The table lists the minimum optical phonon frequency and shear modulus of 11 crystals that contain aluminium, calculated with r2SCAN in VASP.

\begin{tabular}{lrrr}
\hline
crystal & structure & min. optical phonon at Γ (cm⁻¹) & shear modulus (GPa) \\
\hline
InAlSb2 & R3m & 42 & 27.05 \\
Al2Ru & Fddd & 134 & 115.76 \\
Cr2Al & I4/mmm & 227 & 111.41 \\
AlTlAsP & P3m1 & 55 & 33.19 \\
AlGaO3 & R3c & 201 & 134.14 \\
AlIn4P5 & I-4m2 & 57 & 37.45 \\
AlGaPN & Pmm2 & 156 & 74.81 \\
BaAl2 & cubic Laves & 99 & 32.92 \\
Al3Pd5 & Cmmm & 49 & 69.47 \\
GaAlN2 & P-4m2 & 259 & 118.65 \\
AlInSbP & P3m1 & 53 & 32.15 \\
\hline
\end{tabular}

InAlSb2 shows the lowest minimum optical phonon frequency, 42 cm⁻¹, and GaAlN2 the highest, 259 cm⁻¹. Crystals with a higher shear modulus mostly have a higher minimum optical phonon frequency as well. Al3Pd5 and BaAl2 go against this tendency: Al3Pd5 has the higher shear modulus (69.47 GPa against 32.92 GPa), yet its minimum optical phonon frequency is lower (49 cm⁻¹ against 99 cm⁻¹).